# Computed transverse speed of sound and density across crystals of two elements

For 8 crystals of two elements I computed the transverse speed of sound and density with PBE in VASP, and the results are collected in the table below.

```
crystal,transverse speed of sound (km/s),density (g/cm³)
ScS (rock salt),3.848,3.592
BaZn (CsCl type),1.797,4.898
ZrW (Cmmm),1.973,12.261
ZrC (zinc blende),2.662,5.193
MgSc (CsCl type),3.458,2.470
SiGe (R-3m),3.820,3.812
CdS2 (Pa-3),2.205,4.464
TiZn3 (Cu3Au type),2.519,6.708
```

There is a general tendency for the transverse speed of sound to be lower where the density is higher, with some exceptions. One pair that goes against the trend is ZrC and CdS2. The density is 5.193 g/cm³ for ZrC and 4.464 g/cm³ for CdS2, while the transverse speed of sound is 2.662 km/s and 2.205 km/s, so the transverse speed of sound of ZrC is higher despite its higher density. ZrW has the highest density in the table at 12.261 g/cm³, while MgSc has the lowest at 2.470 g/cm³.